# Exercise: comparing band gap, mean nearest-neighbour distance and density across crystals of space group R32

For this exercise, 14 crystals of space group R32 were calculated with LDA in SIESTA, and the table gives their band gap, mean nearest-neighbour distance and density.

```
crystal,band gap (eV),mean nearest-neighbour distance (Å),density (g/cm³)
V3S2,0.0,2.252,5.3
Ta2VN3,0.0,2.141,12.9
SnSb5,0.0,3.180,7.5
Ni3Se2,0.0,2.337,7.7
ScBN2,0.0,1.602,3.2
Mo3P2C,0.0,2.324,7.9
Ni3S2,0.0,2.198,6.4
CdSnO3,0.4,2.110,7.3
MgSnO3,2.2,2.040,5.7
YInO3,2.6,2.167,6.3
YAl5N6,2.6,1.917,4.0
ScInO3,2.8,2.081,5.8
BaSc2B2O7,4.2,1.607,2.9
SrSc2B2O7,4.5,1.591,2.7
```

Crystals with a higher density mostly have a larger mean nearest-neighbour distance as well. A case that runs against it is CdSnO3, whose density of 7.3 g/cm³ exceeds the 5.3 g/cm³ of V3S2, while its mean nearest-neighbour distance of 2.110 Å is smaller than the value for V3S2, 2.252 Å. The trend also fails for Ta2VN3 and SnSb5: Ta2VN3 has the higher density of the two (12.9 g/cm³ against 7.5 g/cm³), but its mean nearest-neighbour distance is smaller, 2.141 Å compared with 3.180 Å for SnSb5. Of the crystals in the table, 3 contain boron. Their mean density is 2.9 g/cm³, compared with 7.0 g/cm³ for all the others. The density ranges from 2.7 g/cm³ for SrSc2B2O7 up to 12.9 g/cm³ for Ta2VN3. As a rule, LDA underestimates volumes slightly and therefore overestimates densities slightly.